# Crystals of space group P3m1 that contain oxygen and their band gap and formation energy

The table lists 8 crystals of space group P3m1 that contain oxygen. For each, it gives the band gap and formation energy. All values were calculated with PBE in Quantum ESPRESSO.

```
crystal,band gap (eV),formation energy (eV/atom)
SrLiLaHf3O9,3.572,-3.246
LiLaO2,2.109,-2.679
BaSrMnSnO6,1.576,-2.110
LaTiBi2O6,0.000,-1.934
ZrSn3O8,2.122,-1.718
MgSn2O3,0.457,-1.433
ZnCdO2,0.000,-1.155
VWCO,0.000,-0.507
```

The formation energy tends to go against the band gap. Crystals whose band gap is larger mostly have a formation energy that is lower. Not every pair fits. ZrSn3O8 has the larger band gap, 2.122 eV compared with 1.576 eV for BaSrMnSnO6. Its formation energy, -1.718 eV/atom, is higher than the -2.110 eV/atom of BaSrMnSnO6.

Keep in mind that PBE usually gives band gaps that are too small compared with measurement. Keep one limit in mind. The calculations do not show which crystals can be made. Some exist only in theory.